# Table of surface energy and mean nearest-neighbour distance for films with (110) faces

The table lists the surface energy and mean nearest-neighbour distance of 15 films with (110) faces. All values were calculated with SevenNet-0 in SevenNet.

```
crystal       crystal structure    film  surface energy (J/m²)  mean nearest-neighbour distance (Å)
SrS(110)              rock salt   8.5 Å                    0.8                                 2.90
TiAu4(110)                 I4/m   4.6 Å                    0.7                                 2.72
AlSb(110)           zinc blende  15.4 Å                    0.5                                 2.67
AlPd(110)             CsCl type   6.5 Å                    1.0                                 2.61
TiNbRu2(110)             P4/mmm   8.7 Å                    1.4                                 2.59
MnRh(110)             CsCl type   8.5 Å                    1.5                                 2.58
TaNbTc2(110)            Heusler   4.5 Å                    1.8                                 2.56
Cu(110)                     fcc   5.1 Å                    1.5                                 2.49
MnGaCo2(110)            Heusler   6.0 Å                    1.8                                 2.44
FeCo4(110)               I4/mmm   3.5 Å                    2.0                                 2.36
GaP(110)            zinc blende   5.8 Å                    0.7                                 2.35
CoSi2(110)             fluorite   7.5 Å                    1.0                                 2.28
Li2ClF(110)              P4/mmm  21.2 Å                   −0.3                                 2.15
CoNiB(110)                 Fmmm   7.1 Å                    2.2                                 2.04
SiO2(110)                rutile   6.0 Å                    0.9                                 1.71
```

The surface energy is highest for CoNiB(110), with 2.2 J/m². It is lowest for Li2ClF(110), with −0.3 J/m². No clear link between mean nearest-neighbour distance and surface energy appears here. FeCo4(110) and GaP(110) have nearly the same mean nearest-neighbour distance, at 2.36 Å and 2.35 Å. Their surface energy differs clearly, at 2.0 J/m² and 0.7 J/m².